### Crystals that contain barium: effective electron mass and minimum direct gap

Calculated values of the effective electron mass and minimum direct gap are reported here for 6 crystals that contain barium. All calculations used WC as implemented in Elk. Prior to these calculations, all structures were relaxed using PBEsol.

```
crystal         structure  electron mass (mₑ)  minimum direct gap (eV)
BaLiBi              P-6m2               0.066                     0.33
BaLiSb              P-6m2               0.138                     0.59
BaSe            rock salt               0.396                     2.05
KBaF3    cubic perovskite               0.470                     4.50
BaSrF4             P4/nmm               0.509                     6.94
BaNaF3   cubic perovskite               0.656                     6.12
```

In general, the effective electron mass is larger where the minimum direct gap is larger, although the trend is not strict. The tendency does not hold for BaSrF4 compared with BaNaF3. Although the minimum direct gap of BaSrF4 is larger, 6.94 eV as opposed to 6.12 eV, its effective electron mass of 0.509 mₑ is smaller than the 0.656 mₑ of BaNaF3. Of the crystals listed, 3 contain fluorine. Their mean minimum direct gap is 5.85 eV, while that of the others is 0.99 eV. Of all entries, the minimum direct gap is largest for BaSrF4, at 6.94 eV, and smallest for BaLiBi, at 0.33 eV.